Crystals that contain zinc, formation energy, density and maximum atomic spin moment

Here are 19 crystals that contain zinc. Their formation energy, density and maximum atomic spin moment were calculated with PBE in the unnamed plane-wave code. The mean atomic mass needs no calculation, just the formula.

| crystal | structure | formation energy (eV/atom) | density (g/cm³) | mean atomic mass (u) | max. spin moment of an atom (μB) |
|---|---|---|---|---|---|
| ZnCdCu2F8 | Cmme | -1.827 | 5.243 | 38 | 0.7 |
| ZnFeNiO4 | Imma | -1.164 | 5.730 | 35 | 1.3 |
| Zn2NiO3 | P-3m1 | -1.029 | 6.655 | 40 | 1.5 |
| HfZnFe2O6 | R3 | -1.865 | 6.809 | 45 | 3.5 |
| Zn5FeO6 | Cm | -1.310 | 5.338 | 40 | 3.3 |
| SrVZnO4 | I4mm | -2.064 | 5.043 | 38 | 0.5 |
| ZnCoPdPt | Pmm2 | -0.235 | 12.591 | 106 | 2.0 |
| MnZnO2 | P1 | -1.385 | 4.992 | 38 | 3.8 |
| Pr3ZnC | Pm-3m | -0.187 | 6.719 | 100 | 1.9 |
| ZnCuF4 | I4/mcm | -1.813 | 5.066 | 34 | 0.7 |
| ZnFeSn8 | C222 | 0.057 | 7.262 | 107 | 1.0 |
| Nd2ZnO4 | I4/mmm | -2.611 | 7.375 | 60 | 2.9 |
| Mg2ZnCuO4 | Amm2 | -1.702 | 3.948 | 30 | 0.6 |
| MnZnF4 | P4/mmm | -2.208 | 4.756 | 33 | 4.3 |
| ZnCdCo2O4 | Cm | -0.867 | 5.684 | 45 | 2.4 |
| ZnNiIN | R3m | 0.454 | 6.186 | 66 | 1.1 |
| Zn2Cu3O5 | R-3m | -0.694 | 6.766 | 40 | 0.5 |
| TiZnNiO4 | Imma | -1.897 | 5.169 | 34 | 1.5 |
| MnZn2Te3 | Imm2 | -0.349 | 5.245 | 95 | 4.1 |

The maximum atomic spin moment averages 4.1 μB over the 3 crystals that contain manganese and 1.6 μB over the rest. There is no clear relation between the maximum atomic spin moment and the mean atomic mass in this table.